Calculations with PBE in SIESTA supplied the effective electron mass and minimum direct gap shown below for 9 crystals that contain nitrogen. The crystal structures had previously been relaxed with PBEsol. The mean atomic mass is not a calculated result but follows directly from the formula.

| crystal | structure | electron mass (mₑ) | minimum direct gap (eV) | mean atomic mass (u) |
|---|---|---|---|---|
| YGaInN3 | Imm2 | 0.101 | 0.7 | 53 |
| Ge3Sn3N8 | P-6 | 0.165 | 0.8 | 49 |
| YGaInN3 | C2/m | 0.111 | 0.9 | 53 |
| CsLaCdN2 | Cmc2_1 | 0.267 | 1.1 | 82 |
| Si2PbN4 | P2_1/m | 0.432 | 1.1 | 46 |
| Y4InN5 | R-3m | 0.311 | 1.2 | 54 |
| Hf3Ge3N8 | P-6 | 0.332 | 1.6 | 62 |
| Zr2SiN4 | Pm | 0.929 | 2.1 | 38 |
| ScAl2GaN4 | Pm | 0.316 | 3.4 | 28 |

The minimum direct gap ranges from 0.7 eV for YGaInN3 (Imm2) to 3.4 eV for ScAl2GaN4. On the whole, the effective electron mass is larger where the minimum direct gap is larger.

One exception is ScAl2GaN4: its minimum direct gap of 3.4 eV is larger than the 1.1 eV of Si2PbN4, but its effective electron mass, 0.316 mₑ, is smaller than that of Si2PbN4, 0.432 mₑ. Among the entries, 3 crystals contain indium. Their mean minimum direct gap is 0.9 eV, while that of the others is 1.7 eV.